For 7 films with (110) faces I computed mean nearest-neighbour distance and surface energy at the MEAM level in LAMMPS. The table gives the values.

| crystal | crystal structure | film | mean nearest-neighbour distance (Å) | surface energy (J/m²) |
|---|---|---|---|---|
| Mo(110) | bcc | 11.1 Å | 2.725 | 2.8 |
| Pd(110) | fcc | 12.5 Å | 2.690 | 1.7 |
| Ni3Pd2(110) | I4/mmm | 5.7 Å | 2.499 | 1.8 |
| MnCoNi2(110) | Pmmm | 6.2 Å | 2.468 | 1.6 |
| MnNi(110) | P4/mmm | 10.4 Å | 2.449 | 1.2 |
| AlPt(110) | CsCl type | 19.7 Å | 2.623 | 1.9 |
| NiCu(110) | CsCl type | 6.0 Å | 2.436 | 1.3 |

The highest surface energy in the table belongs to Mo(110) (2.8 J/m²), the lowest to MnNi(110) (1.2 J/m²). Crystals with a higher surface energy mostly have a larger mean nearest-neighbour distance as well. An exception is Ni3Pd2(110): its surface energy (1.8 J/m²) is higher than that of Pd(110) (1.7 J/m²), yet its mean nearest-neighbour distance (2.499 Å) is smaller than that of Pd(110) (2.690 Å).